Debye temperature, maximum zone-centre phonon frequency without LO shift, shear modulus and elastic constant C33 for a set of crystals of four elements

The table below gives Debye temperature, maximum zone-centre phonon frequency without LO shift, shear modulus and elastic constant C33 for 8 crystals of four elements, calculated with PET-MAD-S 1.6 using UPET.

```
crystal     structure  elastic Debye temperature (K)  max. phonon at Γ, no LO shift (cm⁻¹)  shear modulus (GPa)  C33 (GPa)
La2MgTlAg4     P4/mmm                          104.9                                165.91                    6      66.31
CsKICl            R3m                          137.6                                128.56                    7      21.38
CdHgTeSe          R3m                          143.3                                157.37                   12      63.26
BaGaGeF        P4/nmm                          217.4                                262.87                   19      52.00
Ba2CdSe2F2      P-4m2                          241.2                                284.77                   25      59.92
Be2GaCuS4       I-42m                          479.8                                563.32                   48     133.19
Li2NbBiO6          R3                          539.6                                788.56                   83     235.99
ScAlGaN3         P3m1                          824.8                                740.65                  148     534.14
```

- ScAlGaN3 has the highest Debye temperature in the table, at 824.8 K. The lowest Debye temperature belongs to La2MgTlAg4, at 104.9 K.
- The order by Debye temperature and the order by shear modulus are identical for every crystal in the table.
- Averaging the Debye temperature over the 3 crystals that contain gallium gives 507.3 K. The same average over the other crystals gives 233.3 K.